Table of mean nearest-neighbour distance and density for crystals with the zinc-blende structure

What follows is a table of mean nearest-neighbour distance and density for 8 crystals with the zinc-blende structure, computed with SevenNet-0+D3(BJ) in SevenNet 0.13.0. The mean atomic mass is fixed by the formula, so it is not something the calculations produced.

| crystal | mean atomic mass (u) | mean nearest-neighbour distance (Å) | density (g/cm³) |
|---|---|---|---|
| InSb | 118.29 | 2.84 | 5.60 |
| AgI | 117.39 | 2.82 | 5.67 |
| AuI | 161.94 | 2.77 | 8.18 |
| ZnTe | 96.49 | 2.64 | 5.68 |
| CuI | 95.22 | 2.58 | 5.98 |
| LiBr | 43.42 | 2.51 | 2.96 |
| ZnS | 48.72 | 2.33 | 4.15 |
| AlN | 20.49 | 1.89 | 3.26 |

On the whole, the mean nearest-neighbour distance goes up with the mean atomic mass: where the mean atomic mass is higher, the mean nearest-neighbour distance is mostly larger too. An example that does not fit is AuI, whose mean atomic mass of 161.94 u is higher than the 118.29 u of InSb, while its mean nearest-neighbour distance, at 2.77 Å, is smaller than the 2.84 Å of InSb. Look at CuI 2.58 Å, AgI 2.82 Å, AuI 2.77 Å, where just one element goes down the periodic table within its group. The mean nearest-neighbour distance does not move in one direction along the series. The mean nearest-neighbour distance ranges from 1.89 Å for AlN up to 2.84 Å for InSb.